For 8 nickel vacancies in crystals that contain nickel we have calculated the maximum atomic spin moment and density of states near the Fermi level with PBE, and the runs were done in VASP. The results are tabulated below.

| crystal | crystal structure | defect | max. spin moment of an atom (μB) | DOS within 0.4 eV of the Fermi level (states/eV per atom) |
|---|---|---|---|---|
| Co2Ni2SiGe | Pm | Ni vacancy (next to 5 Co, 3 Ge, 3 Ni and 2 Si), cell of 23 atoms | 0.56 | 0.770 |
| Fe3Ni2 | C2/m | Ni vacancy, cell of 29 atoms | 2.67 | 0.951 |
| FeNiPt | Cm | Ni vacancy (next to 3 Fe, 3 Ni and 6 Pt), cell of 35 atoms | 2.96 | 1.004 |
| FeNi4 | I4/m | Ni vacancy, cell of 29 atoms | 2.85 | 1.173 |
| MnCoNi6 | P4/mmm | Ni vacancy (next to 4 Mn and 8 Ni), cell of 31 atoms | 3.48 | 1.187 |
| FeNi6Os | C2/m | Ni vacancy (next to 2 Fe, 8 Ni and 2 Os), cell of 31 atoms | 2.98 | 1.254 |
| Ni2Pd | CdI2 type | Ni vacancy, cell of 26 atoms | 0.81 | 1.490 |
| Ni | R-3m | Ni vacancy, +1.6% biaxial strain in the (111) plane, cell of 26 atoms | 0.70 | 1.577 |

The largest maximum atomic spin moment in the table belongs to the Ni vacancy in MnCoNi6 (3.48 μB), and the smallest to the Ni vacancy in Co2Ni2SiGe (0.56 μB). In this table there is no clear relation between density of states near the Fermi level and maximum atomic spin moment. Splitting the table, the 4 crystals that contain iron average 2.87 μB in maximum atomic spin moment, and the rest average 1.39 μB.